# How crystals of space group Fm-3m compare: volume per atom and density

This table covers 18 crystals of space group Fm-3m. Its columns show the volume per atom and density. Each value is the result of a calculation with PBEsol, done in GPAW. Whether all of these crystals can be made is a separate question. These calculations do not answer it. Some of the crystals are known only on paper.

```
crystal     volume per atom (Å³)  density (g/cm³)
AsF3                       9.601              5.7
ZrV2PbO6                  10.952              7.5
NaTi2BiO6                 11.484              6.1
HfRuPb2O6                 12.969             10.1
V3W                       13.688             10.2
CuW3                      14.842             17.2
FeAu7                     16.828             17.7
ScPb2AsS6                 21.935              5.5
Y6AlGaC2                  22.393              4.9
ZrNbCl6                   28.952              2.8
Bi3Sb                     28.991             10.7
Cs2PtCl6                  29.308              4.2
K2AgWBr6                  29.541              4.8
Cs2HfCl6                  30.376              4.0
Cs2ZrCl6                  30.626              3.4
Rb2InAgBr6                32.029              4.5
LuYCl6                    34.405              2.9
RbNa3                     47.082              1.4
```

Crystals with a higher density mostly have a smaller volume per atom. The rule is not strict, though. Not every crystal fits. FeAu7 has a higher density than AsF3, 17.7 g/cm³ against 5.7 g/cm³. Yet its volume per atom is larger, 16.828 Å³ against 9.601 Å³. The atoms of FeAu7 take up more room than those of AsF3. Yet FeAu7 is the denser of the two. The reason is mass. The atoms of FeAu7 weigh 179.33 u on average, against 32.98 u for AsF3. The density ranges from 1.4 g/cm³ for RbNa3 up to 17.7 g/cm³ for FeAu7.